### Table of densities of states near the Fermi level for crystals of space group I4/mmm

Below are the densities of states near the Fermi level of 18 crystals of space group I4/mmm. The calculations used revTPSS as implemented in VASP. Before the calculations, each structure was relaxed using PBE. The mean atomic mass was obtained from the formula and is not an output of the runs.

<table>
<tr><th>crystal</th><th>DOS within 0.2 eV of the Fermi level (states/eV per atom)</th><th>mean atomic mass (u)</th></tr>
<tr><td>NdPd2As2</td><td>0.90</td><td>101</td></tr>
<tr><td>MnFe3Pt4</td><td>0.86</td><td>125</td></tr>
<tr><td>MnFe3Ni4</td><td>0.84</td><td>57</td></tr>
<tr><td>Fe2Ni5Ir</td><td>0.75</td><td>75</td></tr>
<tr><td>Pt3W</td><td>0.71</td><td>192</td></tr>
<tr><td>VNi3</td><td>0.68</td><td>57</td></tr>
<tr><td>Hf2PdH2</td><td>0.67</td><td>93</td></tr>
<tr><td>SrNi2Ge2</td><td>0.64</td><td>70</td></tr>
<tr><td>Hg5Te4S</td><td>0.57</td><td>155</td></tr>
<tr><td>Pb4As</td><td>0.49</td><td>181</td></tr>
<tr><td>BaPd2As2</td><td>0.45</td><td>100</td></tr>
<tr><td>TaNi3</td><td>0.39</td><td>89</td></tr>
<tr><td>CaPd2As2</td><td>0.38</td><td>81</td></tr>
<tr><td>TaPd3</td><td>0.37</td><td>125</td></tr>
<tr><td>Sr2Fe2S2OF2</td><td>0.32</td><td>45</td></tr>
<tr><td>LiAu3</td><td>0.23</td><td>149</td></tr>
<tr><td>TaGa3</td><td>0.23</td><td>98</td></tr>
<tr><td>TaAl3</td><td>0.17</td><td>65</td></tr>
</table>

In this table the density of states near the Fermi level and the mean atomic mass show no clear relation. Averaged over the 4 crystals that contain tantalum, the density of states near the Fermi level is 0.29 states/eV per atom. For the rest it is 0.61 states/eV per atom.